## Formation energies for a set of crystals of space group Imm2 that contain phosphorus

PBE calculations in GPAW give the formation energies of the 14 crystals of space group Imm2 that contain phosphorus listed here. The mean atomic mass needs no calculation beyond the formula.

| crystal | mean atomic mass (u) | formation energy (eV/atom) |
|---|---|---|
| In5SbAs2P2 | 90.8 | -0.21 |
| In3As2P | 87.5 | -0.25 |
| In5As2P3 | 81.7 | -0.25 |
| GaIn2AsP2 | 72.7 | -0.29 |
| Al2In3As4P | 72.9 | -0.34 |
| Ga3As2P | 65.0 | -0.36 |
| AlGa2As2P | 57.9 | -0.42 |
| Al3As2P | 43.6 | -0.53 |
| NbVAsP | 62.4 | -0.71 |
| TaNbAsP | 94.9 | -0.80 |
| Ta3AsP2 | 113.3 | -0.81 |
| TaNbMo2P4 | 73.7 | -0.82 |
| TiMoP2 | 51.4 | -0.94 |
| HfMoP2 | 84.1 | -0.94 |

In this table, formation energy and mean atomic mass show no clear relation. The series Al3As2P -0.53 eV/atom, Ga3As2P -0.36 eV/atom, In3As2P -0.25 eV/atom replaces one element by the next in its group, and each step raises the formation energy. Averaged over the 3 crystals that contain molybdenum, the formation energy is -0.90 eV/atom, against -0.45 eV/atom for the others.